Fermi velocity and density of states near the Fermi level of crystals of three elements

We calculate the Fermi velocity and density of states near the Fermi level of 15 crystals of three elements with PBEsol, using GPAW, and collect the results in the table below. The mean atomic mass is not a calculated result. It follows from the formula.

| crystal | mean Fermi velocity (×10⁵ m/s) | DOS within 0.2 eV of the Fermi level (states/eV per atom) | mean atomic mass (u) |
|---|---|---|---|
| LuVHg (I4mm) | 2.023 | 1.00 | 142.17 |
| HfInRh2 (Heusler) | 3.429 | 0.84 | 124.78 |
| Lu2MgIn (Heusler) | 3.667 | 0.68 | 122.27 |
| BePt2Si (Heusler) | 7.467 | 0.44 | 106.81 |
| SrZrSb2 (R-3m) | 6.015 | 0.25 | 105.59 |
| CoCu2Pt (P4mm) | 3.610 | 0.67 | 95.28 |
| Co2RhRu (P3m1) | 3.653 | 1.05 | 80.46 |
| Ti2ZnSn (Pmmm) | 3.228 | 0.77 | 69.96 |
| Zr2SeC (R-3m) | 3.631 | 0.30 | 68.36 |
| ZrTiNi2 (Pm) | 2.346 | 0.75 | 64.12 |
| ZnSnS2 (P4/mmm) | 7.828 | 0.22 | 62.05 |
| Fe2CoCu (Pmmm) | 2.738 | 0.94 | 58.54 |
| MnAl2Ru (P4/mmm) | 3.684 | 0.59 | 52.49 |
| TiMoH (Amm2) | 4.062 | 0.67 | 48.27 |
| BeFeCo2 (P4/mmm) | 2.643 | 0.61 | 45.68 |

Crystals with a higher Fermi velocity mostly have a lower density of states near the Fermi level. Compare Co2RhRu with BeFeCo2: Co2RhRu has the higher Fermi velocity, 3.653 ×10⁵ m/s against 2.643 ×10⁵ m/s, while its density of states near the Fermi level of 1.05 states/eV per atom is higher than the 0.61 states/eV per atom of BeFeCo2.

TiMoH and Zr2SeC likewise go against it. With 4.062 ×10⁵ m/s, TiMoH has a higher Fermi velocity than Zr2SeC with 3.631 ×10⁵ m/s, yet the density of states near the Fermi level of TiMoH (0.67 states/eV per atom) is higher than that of Zr2SeC (0.30 states/eV per atom). CoCu2Pt and Co2RhRu show that a similar Fermi velocity (3.610 ×10⁵ m/s and 3.653 ×10⁵ m/s) can go with clearly different densities of states near the Fermi level (0.67 states/eV per atom and 1.05 states/eV per atom).